Minimum direct gap, maximum zone-centre phonon frequency without LO shift, elastic constant C12 and effective hole mass for a set of crystals that contain nitrogen

The table lists the minimum direct gap, maximum zone-centre phonon frequency without LO shift, elastic constant C12 and effective hole mass of 7 crystals that contain nitrogen, calculated with PBEsol in Quantum ESPRESSO 7.5.

| crystal | minimum direct gap (eV) | max. phonon at Γ, no LO shift (cm⁻¹) | C12 (GPa) | hole mass (mₑ) |
|---|---|---|---|---|
| ScAlGaN3 (I4mm) | 0.74 | 711.30 | 51.5 | 0.318 |
| Al4InN5 (R-3m) | 3.21 | 786.57 | 127.7 | 0.647 |
| ScAl2InN4 (R-3m) | 2.31 | 720.70 | 129.8 | 0.693 |
| HfSi4GeN8 (F-43m) | 3.17 | 1030.22 | 203.8 | 1.296 |
| HfSi5N8 (F-43m) | 3.37 | 1061.70 | 212.9 | 1.355 |
| Zr3Si3N8 (R3) | 2.42 | 888.73 | 118.3 | 1.492 |
| ScB3N4 (P-43m) | 3.50 | 1003.07 | 206.2 | 1.589 |

The elastic constant C12 mostly rises with the maximum zone-centre phonon frequency without LO shift: a higher maximum zone-centre phonon frequency without LO shift tends to come with a higher elastic constant C12. Compare Zr3Si3N8 and ScAl2InN4: the maximum zone-centre phonon frequency without LO shift is 888.73 cm⁻¹ against 720.70 cm⁻¹, so higher for Zr3Si3N8, but the elastic constant C12 of Zr3Si3N8, 118.3 GPa, is lower than the 129.8 GPa of ScAl2InN4. Mean elastic constant C12: 103.0 GPa for the 3 crystals that contain aluminium, 185.3 GPa for the rest.

Whether every crystal here can be made is not shown by such calculations, and some exist only on paper.